# Calculated maximum zone-centre phonon frequency without LO shift and mean nearest-neighbour distance of crystals that contain tellurium

This table covers 11 crystals that contain tellurium. For each, it gives the maximum zone-centre phonon frequency without LO shift and mean nearest-neighbour distance, calculated with LDA in SIESTA.

| crystal | structure | max. phonon at Γ, no LO shift (cm⁻¹) | mean nearest-neighbour distance (Å) |
|---|---|---|---|
| MgMnTeSe | Pmm2 | 276.89 | 2.5708 |
| ZnTe | wurtzite | 197.65 | 2.6275 |
| Zn4Te2SeS | P-42m | 308.57 | 2.4048 |
| MgCdTeSe | Pmm2 | 277.71 | 2.6464 |
| WTeS | R3m | 398.01 | 2.5152 |
| CdPbTeS | R3m | 189.37 | 2.8548 |
| CdTe | P3_121 | 183.25 | 2.8094 |
| MgCdTe2 | P3m1 | 264.31 | 2.7804 |
| ZnTe | P6_422 | 216.94 | 2.6586 |
| CdTe | rock salt | 95.37 | 2.9837 |
| HgCdTe2 | P3m1 | 157.77 | 2.7898 |

For mean nearest-neighbour distance, CdTe (rock salt) stands at the top with 2.9837 Å. Zn4Te2SeS stands at the bottom with 2.4048 Å. A trend links the two properties. When the mean nearest-neighbour distance is larger, the maximum zone-centre phonon frequency without LO shift is usually lower.

CdPbTeS and HgCdTe2 go against this trend. The mean nearest-neighbour distance of CdPbTeS is larger (2.8548 Å against 2.7898 Å). Yet its maximum zone-centre phonon frequency without LO shift is higher: 189.37 cm⁻¹ against 157.77 cm⁻¹. MgCdTe2 and ZnTe (wurtzite) also break the trend. MgCdTe2 has the larger mean nearest-neighbour distance (2.7804 Å vs. 2.6275 Å), yet its maximum zone-centre phonon frequency without LO shift is higher than that of ZnTe (wurtzite) (264.31 cm⁻¹ vs. 197.65 cm⁻¹).

The results do not establish that all these crystals can be prepared. A number of them are known only in theory.